# Crystals of two elements and their calculated bulk modulus and longitudinal speed of sound

For 16 crystals of two elements, the bulk modulus and longitudinal speed of sound were calculated with vdW-DF-C09, using SIESTA 5.4.2, and the results are collected in the table.

```
crystal,structure,bulk modulus (GPa),longitudinal speed of sound (km/s)
Li2Se,antifluorite,30.3,4.753
CdSb2,Pna2_1,43.0,3.333
PdPb2,I4/mmm,61.8,2.558
Cd2Si,antifluorite,66.2,3.751
SiGe,zinc blende,77.4,6.303
GaP,wurtzite,78.8,5.975
WS3,ReO3 type,105.2,5.956
BP,wurtzite,165.0,11.325
WO3,Cmcm,178.6,6.262
WO3,P6/mmm,184.5,7.296
WO3,ReO3 type,248.4,7.791
TiO2,Pa-3,268.9,9.467
VRh3,Cu3Au type,284.7,6.784
VRu3,Cu3Au type,309.3,6.798
RuO2,Pa-3,317.9,8.258
IrO2,Pa-3,332.6,6.419
```

Crystals with a higher bulk modulus tend to have a higher longitudinal speed of sound as well. The bulk modulus of IrO2 is higher than that of BP, 332.6 GPa compared with 165.0 GPa, and still its longitudinal speed of sound is lower: 6.419 km/s for IrO2, 11.325 km/s for BP. In the bulk modulus column, the top value is found for IrO2 and the bottom value for Li2Se, 332.6 GPa and 30.3 GPa respectively.